**Results for crystals of space group Pmm2: formation energy and maximum zone-centre phonon frequency without LO shift**

Below are the formation energy and maximum zone-centre phonon frequency without LO shift of 14 crystals of space group Pmm2, all calculated with PBEsol using VASP.

```
crystal      formation energy (eV/atom)  max. phonon at Γ, no LO shift (cm⁻¹)
Na2TaNbO6                        -2.651                                879.16
Cs2TaNbO6                        -2.602                                865.94
ScTaPb2O6                        -2.439                                744.72
ScCuTeO                          -1.423                                436.85
Zn3CdO4                          -1.351                                527.47
TiMoN2                           -1.293                                629.10
BaPbPI                           -0.653                                256.97
Zn2Cd4Te5Se                      -0.403                                187.48
Hg4SeS3                          -0.178                                269.21
MgGeCS                           -0.053                                701.60
Si5Ge3                            0.009                                475.66
NiRuWMo                           0.036                                243.87
Cu3Ir                             0.114                                259.92
Ta3Zn                             0.188                                192.08
```

Where the maximum zone-centre phonon frequency without LO shift is higher, the formation energy is mostly lower. Against this trend, MgGeCS has a formation energy of -0.053 eV/atom, which is higher than the -1.423 eV/atom of ScCuTeO, although its maximum zone-centre phonon frequency without LO shift of 701.60 cm⁻¹ is higher than the 436.85 cm⁻¹ of ScCuTeO. The same kind of exception appears when I compare Si5Ge3 with BaPbPI. The maximum zone-centre phonon frequency without LO shift of Si5Ge3 is 475.66 cm⁻¹ and that of BaPbPI is 256.97 cm⁻¹, so Si5Ge3 has the higher maximum zone-centre phonon frequency without LO shift. Even so, the formation energy of Si5Ge3 (0.009 eV/atom) is higher than that of BaPbPI (-0.653 eV/atom). At the top of the maximum zone-centre phonon frequency without LO shift range is Na2TaNbO6 with 879.16 cm⁻¹, and at the bottom is Zn2Cd4Te5Se with 187.48 cm⁻¹.